# Computed formation energy and minimum direct gap for crystals that contain tellurium

This table brings together 6 crystals that contain tellurium and their formation energy and minimum direct gap. The numbers come from r2SCAN calculations run in VASP. The mean atomic mass is not a result of the calculations. It follows directly from the formula.

| crystal | structure | formation energy (eV/atom) | mean atomic mass (u) | minimum direct gap (eV) |
|---|---|---|---|---|
| Pb8Te4SeS3 | R-3m | -0.5740 | 146.45 | 0.876 |
| HfGeTe4 | Cmc2_1 | -0.5336 | 126.92 | 0.701 |
| Mg3ZnTe4 | Cmmm | -0.7747 | 81.09 | 0.738 |
| LiPTeO6 | Imma | -1.6306 | 29.06 | 2.760 |
| Zn4TeSe3 | P-43m | -0.7576 | 78.25 | 1.575 |
| GeTe2 | P4_12_12 | 0.0150 | 109.28 | 1.183 |

No crystal here goes above the formation energy of GeTe2, which is 0.0150 eV/atom, or below that of LiPTeO6, which is -1.6306 eV/atom. The formation energy and the mean atomic mass mostly go up together in this table: a higher formation energy usually comes with a higher mean atomic mass. GeTe2 goes against this: its formation energy is higher than that of Pb8Te4SeS3 (0.0150 eV/atom against -0.5740 eV/atom), yet its mean atomic mass is lower (109.28 u against 146.45 u).